The calculations cover 15 crystals of two elements. They were run with PET-MAD-S 1.6 in UPET 0.3.1. The table collects the resulting minimum optical phonon frequency, maximum zone-centre phonon frequency without LO shift and mean nearest-neighbour distance.

| crystal | min. optical phonon at Γ (cm⁻¹) | max. phonon at Γ, no LO shift (cm⁻¹) | mean nearest-neighbour distance (Å) |
|---|---|---|---|
| Al2Ni (CdI2 type) | 189.1 | 382 | 2.453 |
| ZrN (NiAs type) | 169.5 | 629 | 2.294 |
| TaMo2 (I4/mmm) | 142.4 | 245 | 2.743 |
| TiW (P2_1/m) | 128.6 | 251 | 2.702 |
| WMo (Cmmm) | 128.5 | 217 | 2.739 |
| PtRu (R-3m) | 122.0 | 225 | 2.720 |
| RuC2 (Pmmn) | 110.5 | 1410 | 1.685 |
| ZrO2 (rutile) | 110.2 | 775 | 2.105 |
| TaPd8 (I4/mmm) | 107.4 | 203 | 2.723 |
| SnS2 (Pa-3) | 61.8 | 319 | 2.591 |
| Sn5C3 (Pmm2) | 58.9 | 592 | 2.283 |
| La3Pb7 (Cmmm) | 25.5 | 107 | 3.356 |
| In6Se7 (P2_1/m) | 22.0 | 222 | 2.722 |
| InPd2 (P6_3/mmc) | -33.2 | 201 | 2.685 |
| LaGa2 (I4_1/amd) | -33.2 | 215 | 2.771 |

Look at the maximum zone-centre phonon frequency without LO shift and the mean nearest-neighbour distance side by side. Where the maximum zone-centre phonon frequency without LO shift is higher, the mean nearest-neighbour distance is mostly smaller. TaMo2 and InPd2 do not fit the tendency. TaMo2 has a higher maximum zone-centre phonon frequency without LO shift (245 cm⁻¹, against 201 cm⁻¹ for InPd2). Its mean nearest-neighbour distance is larger all the same (2.743 Å, against 2.685 Å).

In the phonon table, a negative frequency stands for an imaginary one. An imaginary frequency means that the structure is not stable in this form.